Calculated values of mean nearest-neighbour distance, lattice parameter c and formation energy follow for 12 crystals of the NiAs type that contain sulfur. Method: r2SCAN. Program: VASP. The mean atomic mass comes from the formula, not from the calculations.

```
crystal  mean nearest-neighbour distance (Å)  c (Å)  formation energy (eV/atom)  mean atomic mass (u)
BeS                                   2.3137   5.25                       −0.65                  20.5
KS                                    3.1736   9.21                       −0.48                  35.6
NiS                                   2.3626   5.21                       −0.37                  45.4
CoS                                   2.3100   5.23                       −0.33                  45.5
ZnS                                   2.5412   5.87                       −0.64                  48.7
GeS                                   2.7287   6.72                       −0.05                  52.3
YS                                    2.7941   6.91                       −2.16                  60.5
PdS                                   2.5332   5.78                       −0.26                  69.2
CdS                                   2.7443   6.45                       −0.67                  72.2
SbS                                   2.8880   7.99                        0.13                  76.9
LuS                                   2.7068   6.74                       −2.03                 103.5
TaS                                   2.5163   6.71                       −0.78                 106.5
```

A larger lattice parameter c tends to go with a larger mean nearest-neighbour distance, though not in every case. Not every pair follows the tendency. LuS has a larger lattice parameter c than CdS (6.74 Å and 6.45 Å), but its mean nearest-neighbour distance is smaller (2.7068 Å and 2.7443 Å).